### Computed gap between filled and empty levels and substitution energy for point defects in crystals that contain fluorine

The table below gives the gap between filled and empty levels and substitution energy of 6 point defects in crystals that contain fluorine, all calculated with PBE in ABINIT.

<table>
<tr><th>crystal</th><th>crystal structure</th><th>defect</th><th>gap between filled and empty levels (eV)</th><th>substitution energy (eV)</th></tr>
<tr><td>LiAgF2</td><td>I-42d</td><td>Zn-doped, cell of 32 atoms</td><td>0.000</td><td>2.3</td></tr>
<tr><td>BaMgCl2F2</td><td>Cm</td><td>O-doped, cell of 24 atoms</td><td>1.390</td><td>1.9</td></tr>
<tr><td>SrCaF4</td><td>P4/mmm</td><td>Bi-doped, cell of 24 atoms</td><td>0.798</td><td>7.0</td></tr>
<tr><td>Na2CaOF2</td><td>P4/mmm</td><td>Cd-doped, cell of 24 atoms</td><td>0.000</td><td>2.3</td></tr>
<tr><td>K2PtF6</td><td>P-3m1</td><td>Rb-doped, cell of 54 atoms</td><td>2.441</td><td>0.0</td></tr>
<tr><td>SnF2</td><td>P4_12_12</td><td>Li-doped, cell of 24 atoms</td><td>0.000</td><td>-0.3</td></tr>
</table>

The substitution energy does not follow the gap between filled and empty levels in any clear way in this set.

Each defect is neutral, and its energy is taken relative to the pure elements for the atoms exchanged.